Formation energy and density of crystals that contain tellurium

Values of formation energy and density for 13 crystals that contain tellurium are given below. They were calculated with MACE 0.3.16 at the MACE-MPA-0 level.

| crystal | structure | formation energy (eV/atom) | density (g/cm³) |
|---|---|---|---|
| Pd4Te7Se | R3 | -0.3288 | 7.905 |
| ZrGeTe4 | Cmc2_1 | -0.5532 | 5.629 |
| MgMnTeSe | Cm | -0.6211 | 5.107 |
| FeCoTe2 | Imm2 | -0.0063 | 8.486 |
| MgZn2PbTe4 | P-4m2 | -0.4891 | 5.138 |
| Ba3Zr2Te7 | I4/mmm | -1.2600 | 5.495 |
| Ga2HgTe4 | I-4 | -0.3342 | 5.977 |
| GeSnBi2Sb2Te8 | P2 | -0.1345 | 6.362 |
| Sr4TeS3 | Pm-3m | -1.9815 | 3.899 |
| MnCdTe2 | Pmn2_1 | -0.3178 | 5.014 |
| Al2TeO2 | I4/mmm | -1.8637 | 4.873 |
| CdPbTeSe | P3m1 | -0.4069 | 5.754 |
| Zn2CdTe3 | Imm2 | -0.4898 | 5.415 |

Where the density is higher, the formation energy is mostly higher too. The tendency does not hold for ZrGeTe4 and MnCdTe2. Here ZrGeTe4 has the higher density, 5.629 g/cm³ against 5.014 g/cm³, but a lower formation energy, -0.5532 eV/atom against -0.3178 eV/atom. The highest density is found for FeCoTe2, with 8.486 g/cm³. The lowest is found for Sr4TeS3, with 3.899 g/cm³.